**Calculated density, volume per atom and formation energy for crystals of space group Cmcm**

Calculations with PBE in GPAW 26.7.0 gave the density, volume per atom and formation energy of 18 crystals of space group Cmcm shown in the table. The column for mean atomic mass is computed from the formula alone.

| crystal | density (g/cm³) | volume per atom (Å³) | formation energy (eV/atom) | mean atomic mass (u) |
|---|---|---|---|---|
| Ba4BiAs | 5.4 | 42.8 | -0.791 | 138.87 |
| FeBi | 10.6 | 20.7 | 0.387 | 132.41 |
| YTlGe | 8.3 | 24.4 | -0.404 | 121.97 |
| InI | 5.1 | 39.0 | -0.582 | 120.86 |
| RbAuSe | 5.6 | 35.6 | -0.758 | 120.47 |
| CdCuAg | 9.0 | 17.4 | 0.042 | 94.61 |
| LiHf2CuSe5 | 6.4 | 23.7 | -1.137 | 91.37 |
| NbGe2 | 7.8 | 17.0 | -0.193 | 79.39 |
| CaAg | 4.5 | 27.3 | -0.341 | 73.97 |
| Fe2CoNi | 8.2 | 11.6 | -0.008 | 57.33 |
| Na2AgAs | 4.0 | 23.5 | -0.389 | 57.19 |
| CaGa | 3.5 | 26.4 | -0.458 | 54.90 |
| SrLaCoO4 | 6.3 | 13.1 | -2.366 | 49.92 |
| KZrCuS3 | 3.6 | 22.1 | -1.301 | 48.34 |
| CdSeO4 | 4.7 | 15.1 | -0.830 | 42.56 |
| YSc2N3 | 4.9 | 12.6 | -1.786 | 36.81 |
| MgSeO4 | 3.6 | 12.8 | -1.385 | 27.88 |
| MgTi2O5 | 3.6 | 11.7 | -2.982 | 25.00 |

Among the crystals listed, volume per atom is largest for Ba4BiAs and smallest for Fe2CoNi, with 42.8 Å³ and 11.6 Å³ respectively. Mean atomic mass and volume per atom tend to rise together across the table. One exception: mean atomic mass is 132.41 u for FeBi and 73.97 u for CaAg, while volume per atom is 20.7 Å³ for FeBi and 27.3 Å³ for CaAg, so the volume per atom of FeBi is smaller despite its higher mean atomic mass.

Volumes from PBE tend to be slightly above measured values, so the densities are slightly low.